## Results for point defects in crystals that contain oxygen: outward shift of the neighbours, maximum gap near the Fermi level, maximum shift of a host atom and defect formation energy

Using SIESTA with vdW-DF-cx, we obtained the outward shift of the neighbours, maximum gap near the Fermi level, maximum shift of a host atom and defect formation energy of 7 point defects in crystals that contain oxygen, listed in the table below.

```
crystal	crystal structure	defect	mean outward shift of neighbours (Å)	max. gap near the Fermi level (eV)	max. shift of a host atom (Å)	defect formation energy (eV)
Sn3PbO8	Cmmm	O vacancy (site 2 of 3), cell of 23 atoms	-0.094	0.74	0.7	2.372
ZrTi2Pb3O9	Pm	Pb vacancy (6-fold site), cell of 29 atoms	0.207	1.47	0.6	4.713
Li8PbO6	R-3	O vacancy, cell of 29 atoms	0.184	1.18	0.5	3.562
MgZn2O3	I-4m2	O vacancy (next to 2 Mg and 2 Zn), cell of 29 atoms	-0.130	2.00	0.3	5.252
KCaCO3F	P-6m2	O vacancy, cell of 27 atoms	-0.240	3.36	0.2	4.718
LiCu3O2	R-3m	Li vacancy, cell of 23 atoms	-0.217	1.29	0.2	2.813
Ba2TiPbO6	Fm-3m	Pb-on-Ba antisite, cell of 30 atoms	0.009	1.14	0.2	4.712
```

As the maximum gap near the Fermi level grows, the defect formation energy tends to grow with it, though not in every case. The Li vacancy in LiCu3O2 and the Pb-on-Ba antisite in Ba2TiPbO6 go against this tendency. The Li vacancy in LiCu3O2 has the larger maximum gap near the Fermi level (1.29 eV against 1.14 eV), yet its defect formation energy, 2.813 eV, is lower than that of the Pb-on-Ba antisite in Ba2TiPbO6, 4.712 eV. At the top of the defect formation energy range stands the O vacancy in MgZn2O3 with 5.252 eV. At the bottom stands the O vacancy in Sn3PbO8 with 2.372 eV. All defects are treated as neutral. Their energies refer to exchange of atoms with the pure elements.